### Values of density and mean nearest-neighbour distance in crystals of space group P4_2/mnm

For 8 crystals of space group P4_2/mnm, the density and mean nearest-neighbour distance were calculated with MACE-MPA-0 in MACE and are given below. Mean atomic masses are taken from the chemical formula, not calculated.

| crystal | density (g/cm³) | mean atomic mass (u) | mean nearest-neighbour distance (Å) |
|---|---|---|---|
| VO2 | 4.4 | 27.6 | 1.91 |
| CrO2 | 4.6 | 28.0 | 1.93 |
| Ga3Ru | 7.1 | 77.6 | 2.48 |
| Ta2FeO6 | 7.8 | 57.1 | 2.01 |
| In3Ru | 8.1 | 111.4 | 2.69 |
| Ta2CuO6 | 8.2 | 57.9 | 2.01 |
| LuNi4P2 | 8.8 | 67.4 | 2.35 |
| PtO2 | 11.1 | 75.7 | 2.01 |

In3Ru has the largest mean nearest-neighbour distance in the table (2.69 Å), and VO2 has the smallest mean nearest-neighbour distance (1.91 Å). Crystals with a larger mean nearest-neighbour distance tend to have a higher mean atomic mass as well. The trend does not hold for LuNi4P2 compared with PtO2. With a mean nearest-neighbour distance of 2.35 Å against 2.01 Å, LuNi4P2 still has the lower mean atomic mass, 67.4 u against 75.7 u.